Calculated volume per atom and density of crystals of two elements

Calculations with PET-OMat-S in UPET supply the volume per atom and density of 9 crystals of two elements, and these values make up the table below.

| crystal | structure | volume per atom (Å³) | density (g/cm³) |
|---|---|---|---|
| Al3In | Cmmm | 19.3 | 4.2 |
| Al4Ag | I4/mmm | 16.7 | 4.3 |
| Fe2Co | Fmmm | 11.5 | 8.2 |
| DyZn | CsCl type | 22.7 | 8.3 |
| ThGa | Pnma | 25.9 | 9.7 |
| CoPd3 | C2/c | 14.4 | 10.9 |
| ThPb | R-3m | 30.5 | 12.0 |
| WC | zinc blende | 13.0 | 12.5 |
| Ag3Ir | Cu3Au type | 16.7 | 12.8 |

- In this table, the density and the volume per atom show no clear relation to each other.
- Density follows directly from two quantities: the mean atomic mass and the volume per atom. Dividing the former, in u, by the latter, in Å³, and multiplying by 1.6605 yields the density in g/cm³.
- Of the crystals in the table, Ag3Ir has the highest density, at 12.8 g/cm³, and Al3In the lowest, at 4.2 g/cm³.